Table: elastic constant C12, Young's modulus, minimum optical phonon frequency and elastic constant C13 of crystals of space group I-4m2

For 12 crystals of space group I-4m2, the elastic constant C12, Young's modulus, minimum optical phonon frequency and elastic constant C13 were calculated with PET-OMAD-S using UPET, and the results are collected in the table below.

| crystal | C12 (GPa) | Young's modulus (GPa) | min. optical phonon at Γ (cm⁻¹) | C13 (GPa) |
|---|---|---|---|---|
| Mg2ZnTe3 | 21.1 | 38 | 43.4 | 32.67 |
| Ge2Pb3C | 30.3 | 49 | 26.1 | 40.15 |
| SrZnCuGe2 | 27.7 | 89 | 30.6 | 47.08 |
| Cd4HgSeS4 | 37.5 | 42 | 28.8 | 52.39 |
| Al5SbAs2P2 | 34.6 | 90 | 60.0 | 53.75 |
| AlIn4P5 | 32.6 | 84 | 54.2 | 54.67 |
| SrCuPdGe2 | 32.1 | 95 | 53.1 | 62.69 |
| In3P2N | 39.2 | 91 | 56.5 | 66.08 |
| Si9C | 48.4 | 146 | 100.7 | 68.52 |
| TiWMo2Si8 | 51.2 | 332 | 158.2 | 98.92 |
| HfPdRuSi2 | 156.3 | 238 | 93.6 | 121.89 |
| HfMoN | 118.5 | 255 | 144.5 | 175.24 |

The elastic constant C13 and the elastic constant C12 broadly move together. A crystal with a higher elastic constant C13 will usually have a higher elastic constant C12, though not always. SrCuPdGe2 and Cd4HgSeS4 go against this tendency. The elastic constant C13 is higher for SrCuPdGe2 (62.69 GPa) than for Cd4HgSeS4 (52.39 GPa), whereas the elastic constant C12 of SrCuPdGe2, 32.1 GPa, is lower than that of Cd4HgSeS4, 37.5 GPa. The 3 crystals that contain silicon have a mean elastic constant C12 of 85.3 GPa, compared with 41.5 GPa for the others. HfPdRuSi2 has the highest elastic constant C12 in the table, at 156.3 GPa, whereas the lowest elastic constant C12 belongs to Mg2ZnTe3, at 21.1 GPa. Whether all of these crystals can be made is not something this type of calculation can answer, and some exist only on paper.